# Table of volume per atom and minimum direct gap for crystals that contain vanadium

Listed here are 12 crystals that contain vanadium together with their volume per atom and minimum direct gap. All values were obtained from PBE calculations carried out in VASP.

| crystal | structure | volume per atom (Å³) | minimum direct gap (eV) |
|---|---|---|---|
| Na3VP2Cl2 | Fmm2 | 28.798 | 0.67 |
| VGaSb4O10 | Cm | 15.449 | 2.19 |
| V3In3N8 | Pm | 14.969 | 1.35 |
| NaVO3 | C2/c | 14.851 | 3.22 |
| Y2VAlO7 | Cm | 14.403 | 2.70 |
| YVO4 | I4_1/amd | 13.643 | 2.80 |
| LuVO4 | I4_1/amd | 13.184 | 2.85 |
| K2TaVO6 | Fm-3m | 12.135 | 0.65 |
| NbVAg2O6 | R3 | 12.086 | 1.66 |
| Sr2VIrO6 | I4/m | 12.058 | 0.18 |
| NbVO5 | Cc | 11.663 | 2.16 |
| Li3VO4 | Pmn2_1 | 10.863 | 4.00 |

No clear relation between the volume per atom and the minimum direct gap is apparent in this table. The largest minimum direct gap belongs to Li3VO4 (4.00 eV), the smallest to Sr2VIrO6 (0.18 eV). V3In3N8 and NaVO3 have nearly the same volume per atom (14.969 Å³ and 14.851 Å³), but their minimum direct gap differs clearly: 1.35 eV against 3.22 eV.